We run PBE calculations in GPAW on 10 crystals of space group P6_3/mmc and collect their shear modulus and minimum optical phonon frequency in the table below. The formula alone fixes the mean atomic mass, so that column needs no calculation.

```
crystal	mean atomic mass (u)	shear modulus (GPa)	min. optical phonon at Γ (cm⁻¹)
TiGe	60.2	16.50	101.38
K3Bi	81.6	5.93	27.43
Nb2BP	56.9	139.51	132.38
CaReH9	21.4	12.53	-173.74
Al	27.0	27.71	79.38
BaAl2P2	50.6	39.88	43.39
AlInTe3	104.9	11.01	-79.20
SrReH9	25.7	18.77	51.76
NaNbS2	45.0	49.19	51.81
ScN	29.5	70.83	235.15
```

If we compare any two crystals, the one with the higher shear modulus most often has the higher minimum optical phonon frequency as well. BaAl2P2 breaks this: its shear modulus is 39.88 GPa against 16.50 GPa for TiGe, so it has the higher shear modulus, yet its minimum optical phonon frequency of 43.39 cm⁻¹ is lower than the 101.38 cm⁻¹ of TiGe. The table lists the phonon frequencies, and a minus sign marks an imaginary one. Any imaginary frequency tells us this form of the structure is unstable.